Worked example: mean nearest-neighbour distance and work function of films with (11-20) faces

This exercise uses 14 films with (11-20) faces. Their mean nearest-neighbour distance and work function come from calculations with LDA in SIESTA 5.4.2.

<table>
<tr><th>crystal</th><th>crystal structure</th><th>film</th><th>mean nearest-neighbour distance (Å)</th><th>work function (eV)</th></tr>
<tr><td>InAg(11-20)</td><td>WC type</td><td>9.5 Å</td><td>2.795</td><td>4.123</td></tr>
<tr><td>Li2AuPt3(11-20)</td><td>–</td><td>8 Å, Au at the surface</td><td>2.557</td><td>5.145</td></tr>
<tr><td>Sn2Bi3(11-20)</td><td>–</td><td>12 Å, Sn at the surface</td><td>2.994</td><td>4.149</td></tr>
<tr><td>In2Bi3(11-20)</td><td>–</td><td>12 Å, In at the surface</td><td>3.067</td><td>3.796</td></tr>
<tr><td>NiS(11-20)</td><td>NiAs type</td><td>3.4 Å</td><td>2.203</td><td>5.250</td></tr>
<tr><td>Bi(11-20)</td><td>R-3m</td><td>9.1 Å</td><td>3.029</td><td>4.094</td></tr>
<tr><td>Pb2TeSe(11-20)</td><td>R-3m</td><td>6.7 Å</td><td>3.028</td><td>4.540</td></tr>
<tr><td>Zr2AuIrSn2(11-20)</td><td>R3m</td><td>9.0 Å</td><td>2.658</td><td>4.161</td></tr>
<tr><td>NbVC(11-20)</td><td>P3m1</td><td>4.5 Å</td><td>2.005</td><td>3.441</td></tr>
<tr><td>Li2InPt3(11-20)</td><td>–</td><td>8 Å, In at the surface</td><td>2.627</td><td>4.324</td></tr>
<tr><td>Cd2NF(11-20)</td><td>R-3m</td><td>6.9 Å</td><td>2.242</td><td>4.596</td></tr>
<tr><td>ZnSnN2(11-20)</td><td>P-6m2</td><td>5.4 Å</td><td>2.053</td><td>4.843</td></tr>
<tr><td>Ti2C(11-20)</td><td>R-3m</td><td>7.7 Å</td><td>2.042</td><td>2.818</td></tr>
<tr><td>LiIr(11-20)</td><td>WC type</td><td>4.0 Å</td><td>2.538</td><td>3.590</td></tr>
</table>

Of all the crystals, NiS(11-20) has the largest work function. It is 5.250 eV. At the other end stands Ti2C(11-20), with 2.818 eV. There is no clear connection between the work function and the mean nearest-neighbour distance in these data. Compare Pb2TeSe(11-20) with Cd2NF(11-20). The work function is almost equal, 4.540 eV and 4.596 eV. But the mean nearest-neighbour distance is 3.028 Å for Pb2TeSe(11-20) and 2.242 Å for Cd2NF(11-20).